The following values of the maximum shift of a host atom and defect formation energy refer to 13 nickel vacancies and were obtained from PBE calculations performed with VASP.

```json
[
  {"crystal": "NiSi", "crystal structure": "P2_13", "defect": "Ni vacancy, cell of 31 atoms", "max. shift of a host atom (Å)": 0.148, "defect formation energy (eV)": 0.256},
  {"crystal": "VNiSi", "crystal structure": "half-Heusler", "defect": "Ni vacancy, cell of 23 atoms", "max. shift of a host atom (Å)": 0.616, "defect formation energy (eV)": 0.496},
  {"crystal": "Ni2SbAs", "crystal structure": "P-6m2", "defect": "Ni vacancy, cell of 31 atoms", "max. shift of a host atom (Å)": 0.196, "defect formation energy (eV)": 0.559},
  {"crystal": "NiAs", "crystal structure": "NiAs type", "defect": "Ni vacancy, cell of 31 atoms", "max. shift of a host atom (Å)": 0.121, "defect formation energy (eV)": 0.720},
  {"crystal": "LaNi2P2", "crystal structure": "I4/mmm", "defect": "Ni vacancy, cell of 24 atoms", "max. shift of a host atom (Å)": 0.073, "defect formation energy (eV)": 0.818},
  {"crystal": "Ni3Si", "crystal structure": "Cu3Au type", "defect": "Ni vacancy, cell of 31 atoms", "max. shift of a host atom (Å)": 0.056, "defect formation energy (eV)": 0.899},
  {"crystal": "GaNi6Sn", "crystal structure": "P-6m2", "defect": "Ni vacancy (site 2 of 2), cell of 23 atoms", "max. shift of a host atom (Å)": 0.122, "defect formation energy (eV)": 0.912},
  {"crystal": "TiNiSi2", "crystal structure": "P4/mmm", "defect": "Ni vacancy, cell of 31 atoms", "max. shift of a host atom (Å)": 0.314, "defect formation energy (eV)": 0.968},
  {"crystal": "Zn2AlNi3", "crystal structure": "P4/mmm", "defect": "Ni vacancy (14-fold site), cell of 23 atoms", "max. shift of a host atom (Å)": 0.061, "defect formation energy (eV)": 1.092},
  {"crystal": "Ni2Si", "crystal structure": "antifluorite", "defect": "Ni vacancy, cell of 23 atoms", "max. shift of a host atom (Å)": 0.080, "defect formation energy (eV)": 1.538},
  {"crystal": "FeNi3", "crystal structure": "Cu3Au type", "defect": "Ni vacancy, cell of 31 atoms", "max. shift of a host atom (Å)": 0.062, "defect formation energy (eV)": 1.549},
  {"crystal": "Fe2Ni3Pt3", "crystal structure": "P-4m2", "defect": "Ni vacancy (next to 4 Fe, 4 Ni and 4 Pt), cell of 31 atoms", "max. shift of a host atom (Å)": 0.044, "defect formation energy (eV)": 1.574},
  {"crystal": "FeNi", "crystal structure": "R-3m", "defect": "Ni vacancy, cell of 31 atoms", "max. shift of a host atom (Å)": 0.039, "defect formation energy (eV)": 1.904}
]
```

Among the crystals listed, the Ni vacancy in FeNi has the highest defect formation energy, at 1.904 eV, and the Ni vacancy in NiSi the lowest, at 0.256 eV. Crystals with a higher defect formation energy tend, on the whole, to have a smaller maximum shift of a host atom.

One departure from this pattern concerns the Ni vacancy in TiNiSi2 and the Ni vacancy in NiAs. The defect formation energy of the Ni vacancy in TiNiSi2 is higher (0.968 eV against 0.720 eV), while its maximum shift of a host atom is larger (0.314 Å against 0.121 Å). The same departure is seen for the Ni vacancy in Ni2Si relative to the Ni vacancy in Ni3Si: with 1.538 eV against 0.899 eV, the Ni vacancy in Ni2Si has the higher defect formation energy, and yet its maximum shift of a host atom (0.080 Å) is larger than that of the Ni vacancy in Ni3Si (0.056 Å). For the subset of 3 crystals that contain iron, the average defect formation energy amounts to 1.676 eV, whereas the other crystals give an average of 0.826 eV.

The defects are neutral, and their energies refer to atoms exchanged with the pure elements.